# Results for the maximum zone-centre phonon frequency without LO shift, effective electron mass and mean nearest-neighbour distance of crystals that contain zirconium

Using the unnamed code and PBE, we determined the maximum zone-centre phonon frequency without LO shift, effective electron mass and mean nearest-neighbour distance of 8 crystals that contain zirconium. The table summarizes these results.

| crystal | max. phonon at Γ, no LO shift (cm⁻¹) | electron mass (mₑ) | mean nearest-neighbour distance (Å) |
|---|---|---|---|
| ZrHf3O8 (I-42m) | 691.77 | 0.884 | 2.0706 |
| Zr2HfSnO8 (I-42m) | 683.43 | 0.720 | 2.0493 |
| NaScZr2O6 (Amm2) | 777.25 | 0.594 | 2.0391 |
| Zr2HfSiO8 (Pmm2) | 704.50 | 0.412 | 1.9887 |
| SrZrAg2Se4 (Cmm2) | 227.73 | 0.353 | 2.6889 |
| ZrTiSn2O6 (Pmm2) | 785.50 | 0.340 | 2.0038 |
| ZrSn2Pb3O9 (P-3m1) | 786.54 | 0.318 | 2.2148 |
| ZrSiC2 (P6_3mc) | 807.45 | 0.231 | 1.9632 |

In general, a higher maximum zone-centre phonon frequency without LO shift went together with a smaller effective electron mass, although not in every case. Against this tendency, the maximum zone-centre phonon frequency without LO shift of ZrHf3O8 (691.77 cm⁻¹) exceeded that of SrZrAg2Se4 (227.73 cm⁻¹), while the effective electron mass of ZrHf3O8, at 0.884 mₑ, was larger than that of SrZrAg2Se4, at 0.353 mₑ.

The calculations placed ZrHf3O8 at the top of the range in effective electron mass, with 0.884 mₑ, and ZrSiC2 at the bottom, with 0.231 mₑ. A mean effective electron mass of 0.672 mₑ was found for the 3 crystals that contain hafnium, and one of 0.367 mₑ for the rest.